### Calculated values of densities of states near the Fermi level for crystals with the cubic perovskite structure

Calculations with LDA, performed in Quantum ESPRESSO 7.5, yield the densities of states near the Fermi level of the 11 crystals with the cubic perovskite structure listed below. The structures used here are those obtained earlier by relaxation with r2SCAN. The mean atomic mass is determined by the formula alone and requires no calculation.

```
crystal  mean atomic mass (u)  DOS within 0.2 eV of the Fermi level (states/eV per atom)
RbHgBr3                   105                                                      0.190
BaCuF3                     52                                                      0.239
ZrCdO3                     50                                                      0.249
BaWO3                      74                                                      0.342
BaMoO3                     56                                                      0.384
KCdI3                     106                                                      0.406
BaPbO3                     79                                                      0.447
TiBiO3                     61                                                      0.487
BiFeO3                     63                                                      0.520
BaCrO3                     47                                                      0.785
RuBiO3                     72                                                      0.835
```

A relation between the density of states near the Fermi level and the mean atomic mass is not apparent from these data. Averaged over the 3 crystals that contain bismuth, the density of states near the Fermi level is 0.614 states/eV per atom, compared with 0.380 states/eV per atom for the others.